For 12 crystals of space group P-3m1, formation energy and minimum direct gap were computed with GPAW 26.7.0 at the WC level and are collected below.

| crystal | formation energy (eV/atom) | minimum direct gap (eV) |
|---|---|---|
| Sr3SO2 | −2.52 | 2.631 |
| Sr3TeO2 | −2.22 | 0.340 |
| ZnCd2F6 | −2.13 | 3.381 |
| Sc3C2F | −1.38 | 0.352 |
| YAl2N3 | −1.29 | 1.405 |
| Sc3C2Cl | −1.08 | 0.394 |
| Sc3C2Br | −0.99 | 0.469 |
| SrAg2Te2 | −0.71 | 0.794 |
| Mg3P2 | −0.68 | 1.762 |
| Mg3As2 | −0.62 | 0.908 |
| CsAu3S2 | −0.44 | 1.970 |
| Mg3Sb2 | −0.40 | 1.123 |

We find the smallest minimum direct gap for Sr3TeO2, 0.340 eV, and the largest for ZnCd2F6, 3.381 eV. Within this table, formation energy gives little indication of minimum direct gap.

A mean minimum direct gap of 0.405 eV is found for the 3 crystals that contain carbon. The remaining crystals average 1.590 eV. The series Sc3C2F 0.352 eV, Sc3C2Cl 0.394 eV, Sc3C2Br 0.469 eV shows minimum direct gap growing with every step down the group.